### Calculated maximum gap near the Fermi level and maximum atomic spin moment of nitrogen vacancies

For 19 nitrogen vacancies, the maximum gap near the Fermi level and maximum atomic spin moment were calculated with r2SCAN using VASP 6.6.1. The results are given in the table. Prior to these calculations, the crystal structures were relaxed with PBEsol.

```
crystal     crystal structure                                                                                            defect  max. gap near the Fermi level (eV)  max. spin moment of an atom (μB)
Zr3Si3N8                   R3                                                        N vacancy (next to 3 Si), cell of 27 atoms                                 1.3                               0.1
Li4NF                  I4_1/a                                                                       N vacancy, cell of 23 atoms                                 0.7                               0.0
AlN                 rock salt                              N vacancy, +0.8% biaxial strain in the (111) plane, cell of 31 atoms                                 3.2                               0.0
Ga3In2N5                  R3m                                                         N vacancy (site 1 of 5), cell of 29 atoms                                 0.7                               0.2
Sc2Al3GaN6                 Cm                                         N vacancy (next to 1 Al, 1 Ga and 2 Sc), cell of 35 atoms                                 1.4                               0.1
ScAl2GaN4                  Pm  N vacancy (next to 1 Al, 1 Ga and 2 Sc), +3% biaxial strain in the (010) plane, cell of 31 atoms                                 1.3                               0.2
Si5GeN8                   I-4                                               N vacancy (next to 1 Ge and 2 Si), cell of 27 atoms                                 1.3                               0.2
ZnSiN2                    R3m     N vacancy (next to 3 Si and 1 Zn), −1.2% biaxial strain in the (0001) plane, cell of 27 atoms                                 0.5                               0.1
HfGe5N8                   I-4                                                        N vacancy (next to 3 Ge), cell of 27 atoms                                 0.6                               0.2
Ge3N4                  P6_3/m                                                         N vacancy (site 1 of 2), cell of 27 atoms                                 1.6                               0.1
Si2GeN4                    Cc                                                         N vacancy (site 2 of 4), cell of 27 atoms                                 1.2                               0.3
Li3N                   P6/mmm                                                                       N vacancy, cell of 31 atoms                                 0.3                               0.0
Si3Ge3N8                   R3                                                        N vacancy (next to 3 Si), cell of 27 atoms                                 1.8                               0.1
LiH2N                     I-4                                                                       N vacancy, cell of 31 atoms                                 2.9                               0.1
Al2Ga3N5                   Cm                                                         N vacancy (site 3 of 5), cell of 29 atoms                                 2.5                               0.1
Al2GaN3                P6_3mc                                               N vacancy (next to 3 Al and 1 Ga), cell of 47 atoms                                 2.5                               0.1
ScAl5N6                    Cm                                                         N vacancy (site 1 of 6), cell of 35 atoms                                 1.9                               0.2
SiGe3N4O2                  P1                                                         N vacancy (site 1 of 4), cell of 29 atoms                                 1.5                               0.3
AlBN2                    P3m1                 N vacancy (next to 1 B), −1% biaxial strain in the (0001) plane, cell of 35 atoms                                 2.6                               0.3
```

In this set of crystals, the maximum gap near the Fermi level does not follow the maximum atomic spin moment in any clear way.